## The shear modulus, density, bulk modulus and minimum direct gap of crystals of three elements

For 8 crystals of three elements, the shear modulus, density, bulk modulus and minimum direct gap were calculated with PBE+D3 in SIESTA 5.4.2, and the results are collected in the following table.

```
crystal                    shear modulus (GPa)  density (g/cm³)  bulk modulus (GPa)  minimum direct gap (eV)
CsAgF2 (P4/mmm)                             12             5.29               33.51                     2.02
Na6CdI8 (Fm-3m)                              9             4.09               15.54                     2.53
LiBiO3 (R-3)                                27             6.82               70.38                     0.98
AlInAs2 (P-4m2)                             32             4.62               62.36                     0.66
GaAlSb2 (P-4m2)                             31             4.74               52.53                     0.49
Ga3SbP2 (I-4m2)                             40             4.62               64.06                     0.46
CdHgS2 (P-4m2)                              14             6.25               69.20                     0.40
LaAlO3 (cubic perovskite)                  138             6.48              191.06                     3.62
```

The values of the density extend from 4.09 g/cm³, obtained for Na6CdI8, up to 6.82 g/cm³, obtained for LiBiO3. A tendency is seen for the density to increase with the bulk modulus: crystals with a higher bulk modulus mostly show a higher density. Comparison of Ga3SbP2 with CsAgF2 shows a departure from this pattern. The bulk modulus of Ga3SbP2 is higher (64.06 GPa compared with 33.51 GPa), whereas its density is lower (4.62 g/cm³ compared with 5.29 g/cm³).